Product of resistivity and mean free path, density and c-axis Drude plasma energy for crystals that contain cadmium

The table gives product of resistivity and mean free path, density and c-axis Drude plasma energy for 6 crystals that contain cadmium, calculated with PBEsol in GPAW. Mean atomic mass is taken from the formula rather than calculated.

| crystal | structure | resistivity × mean free path (×10⁻¹⁶ Ω m²) | density (g/cm³) | c-axis Drude plasma energy (eV) | mean atomic mass (u) |
|---|---|---|---|---|---|
| CdRhGe3 | I4mm | 13.581 | 7.91 | 3.462 | 87 |
| Zr2Cd | I4/mmm | 13.030 | 7.70 | 4.236 | 98 |
| LaCd2Ge2 | P-3m1 | 15.265 | 7.03 | 4.900 | 102 |
| BaCdPt | P-6m2 | 24.278 | 8.80 | 2.848 | 148 |
| TlCd | P4/mmm | 7.802 | 10.59 | 9.362 | 158 |
| CdHg2 | P6/mmm | 9.227 | 12.45 | 9.126 | 171 |

At the top of the range in c-axis Drude plasma energy stands TlCd, with 9.362 eV. At the bottom stands BaCdPt, with 2.848 eV. On the whole, the c-axis Drude plasma energy is lower where the product of resistivity and mean free path is larger. LaCd2Ge2 and CdRhGe3 are an exception. The product of resistivity and mean free path of LaCd2Ge2, 15.265 ×10⁻¹⁶ Ω m², exceeds that of CdRhGe3, 13.581 ×10⁻¹⁶ Ω m², yet the c-axis Drude plasma energy of LaCd2Ge2 is higher: 4.900 eV against 3.462 eV.